### Table of Poisson's ratio, elastic constant C44 and density for crystals that contain nitrogen

10 crystals that contain nitrogen. Columns: Poisson's ratio, elastic constant C44 and density. Values calculated with SevenNet-0, run in SevenNet 0.13.0. The mean atomic mass needs no calculation and is given from the formula.

| crystal | structure | mean atomic mass (u) | Poisson's ratio | C44 (GPa) | density (g/cm³) |
|---|---|---|---|---|---|
| ZrNbN2 | P4/nmm | 53 | 0.3761 | 43.76 | 7.362 |
| Hf3Ge3N8 | R3 | 62 | 0.3824 | 46.13 | 7.502 |
| Sc4InN5 | R-3m | 36 | 0.2807 | 81.18 | 5.165 |
| Ta6CN2 | P-31m | 125 | 0.3677 | 82.70 | 15.112 |
| B2PN | I-42d | 17 | 0.2924 | 91.42 | 3.288 |
| TaMoN2 | P-3m1 | 76 | 0.3364 | 99.37 | 11.983 |
| La3Si2N3O4 | I-4m2 | 48 | 0.2751 | 113.21 | 6.661 |
| ZrNb3N4 | P-6m2 | 53 | 0.3573 | 128.21 | 7.888 |
| ScGa3N4 | Pm-3m | 39 | 0.2666 | 145.14 | 6.242 |
| AlN | rock salt | 20 | 0.2658 | 290.53 | 4.057 |

Range of Poisson's ratio: from 0.2658 for AlN to 0.3824 for Hf3Ge3N8. In most rows a higher Poisson's ratio goes with a lower elastic constant C44.

Exception: ZrNb3N4 has the higher Poisson's ratio (0.3573 vs 0.2807 for Sc4InN5), but its elastic constant C44 is higher (128.21 GPa vs 81.18 GPa). ScGa3N4 and AlN match closely in Poisson's ratio (0.2666 vs 0.2658) while differing in elastic constant C44 (145.14 GPa vs 290.53 GPa).